## Crystals that contain indium and their calculated densities of states near the Fermi level

LDA calculations with VASP were performed for 7 crystals that contain indium, and the resulting densities of states near the Fermi level are given in the table. The crystal structures had been relaxed beforehand with PBE+D3(BJ). Unlike the other quantities, the mean atomic mass is fixed by the chemical formula and requires no calculation.

```json
[
  {"crystal": "VInSe2S2", "structure": "P3m1", "mean atomic mass (u)": 65, "DOS within 0.2 eV of the Fermi level (states/eV per atom)": 0.7},
  {"crystal": "VInTe3", "structure": "P3m1", "mean atomic mass (u)": 110, "DOS within 0.2 eV of the Fermi level (states/eV per atom)": 0.7},
  {"crystal": "In4Te3", "structure": "R-3m", "mean atomic mass (u)": 120, "DOS within 0.2 eV of the Fermi level (states/eV per atom)": 0.5},
  {"crystal": "In2SeS2", "structure": "P-3m1", "mean atomic mass (u)": 75, "DOS within 0.2 eV of the Fermi level (states/eV per atom)": 0.4},
  {"crystal": "In2Te3", "structure": "R-3m", "mean atomic mass (u)": 122, "DOS within 0.2 eV of the Fermi level (states/eV per atom)": 0.3},
  {"crystal": "In2BiSb", "structure": "P4mm", "mean atomic mass (u)": 140, "DOS within 0.2 eV of the Fermi level (states/eV per atom)": 0.3},
  {"crystal": "InPN2", "structure": "P3m1", "mean atomic mass (u)": 43, "DOS within 0.2 eV of the Fermi level (states/eV per atom)": 0.2}
]
```

In4Te3 and In2Te3 have nearly the same mean atomic mass (120 u and 122 u) but clearly different densities of states near the Fermi level (0.5 states/eV per atom and 0.3 states/eV per atom). The densities of states near the Fermi level are not ordered in any evident manner by the mean atomic masses.